### Volume per atom and density of crystals of space group Cm

We calculated the volume per atom and density of 6 crystals of space group Cm with SevenNet-0, using SevenNet, and the results are collected in the table. The column for mean atomic mass is determined by the formula alone, not by the calculations. Calculations of this kind do not show whether all of these crystals can be made, and some of them exist only on paper.

\begin{tabular}{lrrr}
\hline
crystal & volume per atom (Å³) & density (g/cm³) & mean atomic mass (u) \\
\hline
Si4C & 15.4 & 2.67 & 24.87 \\
MgAlGaO4 & 10.1 & 4.33 & 26.43 \\
Cd5HgTe5Se & 35.4 & 5.78 & 123.30 \\
VMn3In2B4 & 10.8 & 7.52 & 48.86 \\
WMo4As3P2 & 16.0 & 8.88 & 85.44 \\
CoNiRu & 12.0 & 10.13 & 72.90 \\
\hline
\end{tabular}

No crystal in the table exceeds Cd5HgTe5Se in volume per atom, which reaches 35.4 Å³ there, and none falls below MgAlGaO4, at 10.1 Å³. As a rule, though not a strict one, the crystals with a higher mean atomic mass are also those with a larger volume per atom. One exception is VMn3In2B4 compared with Si4C. Although the mean atomic mass of VMn3In2B4 is higher, at 48.86 u against 24.87 u, its volume per atom of 10.8 Å³ is smaller than the 15.4 Å³ of Si4C.